## Mean nearest-neighbour distance, formation energy, basal-plane product of resistivity and mean free path and basal-plane Drude plasma energy for crystals of space group P-3m1 that contain rhodium

The table lists mean nearest-neighbour distance, formation energy, basal-plane product of resistivity and mean free path and basal-plane Drude plasma energy for 7 crystals of space group P-3m1 that contain rhodium, calculated with PBE in VASP 6.6.1.

| crystal | mean nearest-neighbour distance (Å) | formation energy (eV/atom) | basal-plane product of resistivity and mean free path (×10⁻¹⁶ Ω m²) | basal-plane Drude plasma energy (eV) |
|---|---|---|---|---|
| Al3Co2Rh | 2.481 | −0.7432 | 17.24 | 4.16 |
| Al3Ni2Rh | 2.530 | −0.7664 | 8.49 | 6.05 |
| Al3CoRh2 | 2.530 | −0.9013 | 17.12 | 4.47 |
| Al3Rh2Ru | 2.591 | −0.9861 | 14.47 | 5.42 |
| Al3RhRu2 | 2.594 | −0.8183 | 10.49 | 5.70 |
| Al3Rh2Ir | 2.601 | −1.0386 | 16.68 | 4.72 |
| Al3RhIr2 | 2.603 | −0.9905 | 19.68 | 4.55 |

Crystals with a higher formation energy mostly have a smaller mean nearest-neighbour distance. Compare Al3RhRu2 with Al3CoRh2. With −0.8183 eV/atom, Al3RhRu2 has the higher formation energy (against −0.9013 eV/atom), yet its mean nearest-neighbour distance of 2.594 Å is larger than the 2.530 Å of Al3CoRh2. The formation energy is highest for Al3Co2Rh, at −0.7432 eV/atom, and lowest for Al3Rh2Ir, at −1.0386 eV/atom.